### Values of minimum direct gap, electron affinity and ionisation energy for films that contain titanium

Values of minimum direct gap, electron affinity and ionisation energy are given for 12 films that contain titanium. They were obtained from LDA calculations run in CP2K 2026.2. All calculations use structures previously relaxed with PBE.

| crystal | crystal structure | film | minimum direct gap (eV) | electron affinity (eV) | ionisation energy (eV) |
|---|---|---|---|---|---|
| KLaTi2O6(100) | I-42m | 5.5 Å | 2.981 | 2.311 | 5.24 |
| TiSiO4(010) | Cmmm | 6.4 Å | 1.284 | 6.939 | 8.22 |
| MgTiO3(001) | C2/m | 5.9 Å | 3.449 | 3.628 | 6.98 |
| TiSnPb2O6(010) | Amm2 | 8.0 Å | 2.249 | 3.620 | 5.72 |
| TiSnS4(110) | Imma | 10.2 Å | 0.729 | 5.634 | 6.36 |
| ZrTiO4(001) | P2/c | 7.7 Å | 2.331 | 4.182 | 6.51 |
| MgTi2O5(001) | Cmcm | 15.2 Å | 2.452 | 4.407 | 6.43 |
| TiGeO4(100) | Cmmm | 9.7 Å | 0.811 | 6.962 | 7.77 |
| ZrTiPb2O6(010) | Amm2 | 4.0 Å | 1.532 | 3.858 | 5.26 |
| TiSiC2(10-10) | P6_3mc | 5.6 Å | 0.972 | 4.465 | 5.42 |
| TiO2(100) | P4_2/mnm | 9.3 Å | 2.281 | 5.695 | 7.98 |
| TiZnO3(0001) | R-3 | 18.8 Å | 3.038 | 3.813 | 6.83 |

A larger minimum direct gap mostly goes with a smaller electron affinity in these crystals. An exception is MgTi2O5(001): its minimum direct gap is larger than that of TiSnPb2O6(010) (2.452 eV against 2.249 eV), yet its electron affinity is larger (4.407 eV against 3.620 eV).

The tendency also fails for TiSiO4(010) relative to TiSnS4(110). With a larger minimum direct gap (1.284 eV against 0.729 eV), TiSiO4(010) has an electron affinity of 6.939 eV, which is larger than the 5.634 eV of TiSnS4(110). The minimum direct gap is largest for MgTiO3(001) and smallest for TiSnS4(110), at 3.449 eV and 0.729 eV respectively.